The table lists the densities of states near the Fermi level of 6 crystals of three elements, calculated with LAK in VASP. Geometries were taken from a prior relaxation with r2SCAN. Mean atomic masses were determined from the formulas and are not computed results.

<table>
<tr><th>crystal</th><th>structure</th><th>DOS within 0.2 eV of the Fermi level (states/eV per atom)</th><th>mean atomic mass (u)</th></tr>
<tr><td>ZnSn4Te5</td><td>I4/mmm</td><td>0.08</td><td>118</td></tr>
<tr><td>TaNbN</td><td>Cm</td><td>0.33</td><td>96</td></tr>
<tr><td>TiTaGe2</td><td>P4/mmm</td><td>0.69</td><td>94</td></tr>
<tr><td>NiPdGe4</td><td>R-3m</td><td>0.35</td><td>76</td></tr>
<tr><td>PdAs2O6</td><td>P-31m</td><td>0.45</td><td>39</td></tr>
<tr><td>ScTiO3</td><td>R3m</td><td>0.48</td><td>28</td></tr>
</table>

In most cases, the density of states near the Fermi level is lower where the mean atomic mass is higher. TiTaGe2 and PdAs2O6 run counter to this trend. The mean atomic mass is 94 u for TiTaGe2 and 39 u for PdAs2O6, whereas the density of states near the Fermi level is 0.69 states/eV per atom and 0.45 states/eV per atom, so that the density of states near the Fermi level of TiTaGe2 is higher despite its higher mean atomic mass. TiTaGe2 has the highest density of states near the Fermi level in the table (0.69 states/eV per atom), and ZnSn4Te5 the lowest density of states near the Fermi level (0.08 states/eV per atom).